GPAW calculations with PBE gave the longitudinal speed of sound, Poisson's ratio and Young's modulus of the 8 crystals that contain titanium set out in the table.

\begin{tabular}{lrrrr}
\hline
crystal & structure & longitudinal speed of sound (km/s) & Poisson's ratio & Young's modulus (GPa) \\
\hline
TiTl2As2S6 & P-3 & 3.1 & 0.28 & 36 \\
Ti3Au & Cu3Au type & 4.6 & 0.39 & 85 \\
CaTi2PbO6 & Pmm2 & 4.8 & 0.26 & 101 \\
HfTiS4 & Pc & 5.3 & 0.30 & 107 \\
TiTaGe2 & Amm2 & 4.7 & 0.36 & 118 \\
TiAlRu2 & Heusler & 6.4 & 0.31 & 243 \\
TiMo2B6 & R-3m & 9.0 & 0.23 & 454 \\
TiVC2 & P4/mmm & 10.1 & 0.21 & 485 \\
\hline
\end{tabular}

By and large, the Young's modulus rises with the longitudinal speed of sound. Crystals whose longitudinal speed of sound is higher tend to have a Young's modulus that is higher. CaTi2PbO6 goes against this: its longitudinal speed of sound is higher than that of TiTaGe2 (4.8 km/s against 4.7 km/s), yet its Young's modulus is lower (101 GPa against 118 GPa). Young's modulus runs from 36 GPa for TiTl2As2S6 up to 485 GPa for TiVC2.